Distance to the site's neighbours and change in volume per atom of point defects in crystals that contain rhodium, calculated values

For 10 point defects in crystals that contain rhodium, the distance to the site's neighbours and change in volume per atom given below were calculated at the SevenNet-l3i5 level using SevenNet 0.13.0.

| crystal | crystal structure | defect | mean distance to neighbours (Å) | change in volume (%) |
|---|---|---|---|---|
| CoRh | WC type | 8.33% Ni, +2% biaxial strain in the (0001) plane | 2.6211 | 0.151 |
| Pt3Rh | Cu3Au type | 3.7% Pd | 2.7916 | -0.049 |
| Pt2Rh | CdI2 type | Au-doped, +1.5% biaxial strain in the (0001) plane, cell of 27 atoms | 2.8197 | 0.215 |
| RhRu3 | P-6m2 | 8.33% Au, −0.5% biaxial strain in the (0001) plane | 2.7344 | 1.709 |
| Al5Rh2Ru3 | C2/m | 20% Sn | 2.6678 | 5.646 |
| LaRhSi3 | I4mm | 20% Pd | 2.4388 | 0.376 |
| LaRh3B | Pm-3m | N-doped, cell of 40 atoms | 2.1075 | -0.246 |
| VRh | P4/mmm | W-doped, cell of 32 atoms | 2.7048 | 0.563 |
| Ti2Rh | I4/mmm | V-doped, cell of 27 atoms | 2.8871 | -0.718 |
| Al4CuRh | I422 | Mn-doped, cell of 24 atoms | 2.5261 | 0.153 |

No clear relation between change in volume per atom and distance to the site's neighbours is evident in this table.